Band gap and electron affinity for a set of films with (11-20) faces

The table lists band gap and electron affinity for 12 films with (11-20) faces, calculated with PBE+D3(BJ) in GPAW. The geometries were taken from a previous relaxation with PBE.

```
crystal           crystal structure                    film  band gap (eV)  electron affinity (eV)
AlGaAsN(11-20)                 P3m1                   5.4 Å            0.5                   4.630
CdSiAs2(11-20)                    –  8 Å, As at the surface            0.4                   4.519
Al3Sb2As(11-20)                P3m1                   8.6 Å            0.9                   4.122
ZnSiN2(11-20)                  R-3m                   8.5 Å            1.3                   4.084
AlGaBiSb(11-20)                   –  9 Å, Bi at the surface            0.6                   3.847
Al2PN(11-20)                   P3m1                   7.0 Å            1.5                   3.791
MgCd2Te3(11-20)                P3m1                   9.3 Å            1.7                   3.742
Ga2InSb2P(11-20)               P3m1                   8.7 Å            0.9                   3.737
Zn2SeS(11-20)                  P3m1                   7.9 Å            2.3                   3.706
In4CdAs4S(11-20)                R3m                   4.3 Å            1.5                   3.657
Ge3Sn(11-20)                    R3m         8.5 Å, H-capped            0.7                   3.655
AlBN2(11-20)                      –   7 Å, N at the surface            2.5                   2.506
```

The electron affinity ranges from 2.506 eV for AlBN2(11-20) to 4.630 eV for AlGaAsN(11-20). Electron affinity and band gap tend to move in opposite directions here. Crystals with a larger electron affinity mostly show a smaller band gap. Compared with Ge3Sn(11-20), Al2PN(11-20) has a larger electron affinity (3.791 eV against 3.655 eV) but a larger band gap (1.5 eV against 0.7 eV), contrary to the tendency.